The table lists the mean nearest-neighbour distance and surface energy of 8 films with (001) faces that contain iridium, calculated with PET-OMAD-S in UPET.

\begin{tabular}{lrrrr}
\hline
crystal & crystal structure & film & mean nearest-neighbour distance (Å) & surface energy (J/m²) \\
\hline
Ba2IrO4(001) & I4/mmm & 13.1 Å & 2.21 & 0.445 \\
CoIrSi2(001) & P2\_1 & 9.2 Å & 2.33 & 1.660 \\
TiIrSi2(001) & P2\_1/m & 12.0 Å & 2.40 & 2.194 \\
NbIrSi(001) & Pnma & 10.9 Å & 2.47 & 2.880 \\
NbIrGe(001) & Pnma & 3.7 Å & 2.51 & 2.093 \\
Ir(001) & fcc & 3.8 Å & 2.58 & 3.005 \\
IrRu2(001) & C2/m & 6.2 Å & 2.59 & 3.299 \\
IrMo(001) & Pmma & 14.4 Å & 2.68 & 2.649 \\
\hline
\end{tabular}

The surface energy tends to increase with the mean nearest-neighbour distance: crystals whose mean nearest-neighbour distance is larger mostly have a higher surface energy. IrMo(001) and Ir(001) do not follow this trend. IrMo(001) has the larger mean nearest-neighbour distance (2.68 Å against 2.58 Å), but its surface energy is lower (2.649 J/m² against 3.005 J/m²). The largest mean nearest-neighbour distance in the table is found for IrMo(001), with 2.68 Å. The smallest mean nearest-neighbour distance is that of Ba2IrO4(001), with 2.21 Å.